Maximum shift of a host atom and density of states near the Fermi level of point defects in crystals that contain aluminium

Below are maximum shift of a host atom and density of states near the Fermi level of 13 point defects in crystals that contain aluminium. None of the values is measured. They were computed in VASP 6.6.1 with PBE.

```
crystal,crystal structure,defect,max. shift of a host atom (Å),DOS within 0.4 eV of the Fermi level (states/eV per atom)
TiNb3Al2C2,P3m1,"Nb vacancy (site 2 of 3), cell of 31 atoms",0.097,0.354
ZrAl3,I4/mmm,"Zr vacancy, cell of 31 atoms",0.134,0.312
Al2Cu,I4/mcm,"Al-on-Cu antisite, cell of 24 atoms",0.092,0.309
Al4Ni,R-3m,"Al interstitial, cell of 36 atoms",2.447,0.399
AlGa4Sb3As2,R3m,"Al-on-Sb antisite (site 3 of 3), cell of 30 atoms",0.146,0.186
AlRu,CsCl type,"C interstitial, cell of 33 atoms",0.432,0.600
Ti2AlGa,Cmmm,"Ga-on-Al antisite, cell of 32 atoms",0.025,0.817
Al3CuPt,P-3m1,"Cu interstitial, cell of 31 atoms",0.069,0.224
HfTaAlC,P-3m1,"Ta-on-Al antisite, cell of 32 atoms",0.047,0.413
AlPd,CsCl type,"Al-on-Pd antisite, cell of 32 atoms",0.087,0.303
Al3CoPtRh,P4mm,"Al vacancy (next to 4 Pt and 4 Rh), cell of 23 atoms",0.069,0.375
Ta3Al5,P4/mmm,"Ta vacancy (site 1 of 3), cell of 31 atoms",0.075,0.527
SrAl4,I4/mmm,"Al vacancy (4-fold site), cell of 24 atoms",0.257,0.338
```

For maximum shift of a host atom, the Al interstitial in Al4Ni leads with 2.447 Å. The Ga-on-Al antisite in Ti2AlGa comes last with 0.025 Å. Knowing the density of states near the Fermi level of a crystal here says little about its maximum shift of a host atom.